**Computed values of density and volume per atom for crystals that contain antimony**

For 16 crystals that contain antimony, the density and volume per atom were computed at the r2SCAN level with VASP. The results are collected in the table. Mean atomic masses are obtained from the formulas alone and were not calculated.

```
crystal         structure  mean atomic mass (u)  density (g/cm³)  volume per atom (Å³)
K2NaSbCl6           Fm-3m                  43.6            2.427                  29.8
Cu2AgSbS4           I-42m                  60.6            4.835                  20.8
GaAlSb2              P3m1                  85.1            4.835                  29.2
AlGa3SbAs3             Cm                  72.8            4.984                  24.3
Ga4InSb3P2           Imm2                  82.1            5.192                  26.3
AlGa3In2Sb2As4         Cm                  84.1            5.247                  26.6
AlGa3In2Sb3As3         Cm                  88.0            5.298                  27.6
AlGa2In2Sb5          Imm2                 100.5            5.305                  31.5
Sn2SbCl             P-6m2                  98.7            5.356                  30.6
Ga8Sb7P              P3m1                  90.1            5.415                  27.6
Ga3In3Sb5P             Pm                  99.5            5.445                  30.3
Zn2Sn2SbAs3            C2                  89.3            5.539                  26.8
GaIn4B3Sb8           P3m1                  96.0            5.775                  27.6
GaAlSb2              C2/m                  85.1            6.093                  23.2
Ag2Sb2TeSe3        I4/mmm                 103.0            6.947                  24.6
BiSbTe2Se            Imm2                 133.0            7.075                  31.2
```

Where the mean atomic mass is higher, the density is, as a rule, higher too. Against this trend, the density of AlGa2In2Sb5 (5.305 g/cm³) is lower than that of GaAlSb2 (C2/m) (6.093 g/cm³), even though the mean atomic mass of AlGa2In2Sb5 (100.5 u) is higher than that of GaAlSb2 (C2/m) (85.1 u). Density is given by the mean atomic mass divided by the volume per atom. For AlGa2In2Sb5, the heavier atoms are more than offset by a volume per atom of 31.5 Å³, against 23.2 Å³ for GaAlSb2 (C2/m), so AlGa2In2Sb5 is less dense than GaAlSb2 (C2/m). Also inconsistent with the tendency are the values for Sn2SbCl and Zn2Sn2SbAs3. The density of Sn2SbCl is lower (5.356 g/cm³ against 5.539 g/cm³), even though Sn2SbCl has the higher mean atomic mass (98.7 u against 89.3 u). Sn2SbCl is the less dense of the two, although its atoms are heavier. This is explained by the room they take up: the volume per atom is 30.6 Å³ for Sn2SbCl against 26.8 Å³ for Zn2Sn2SbAs3. Since density is the mean atomic mass divided by the volume per atom, the larger volume outweighs the heavier atoms. The highest density in the table is found for BiSbTe2Se (7.075 g/cm³), the lowest for K2NaSbCl6 (2.427 g/cm³).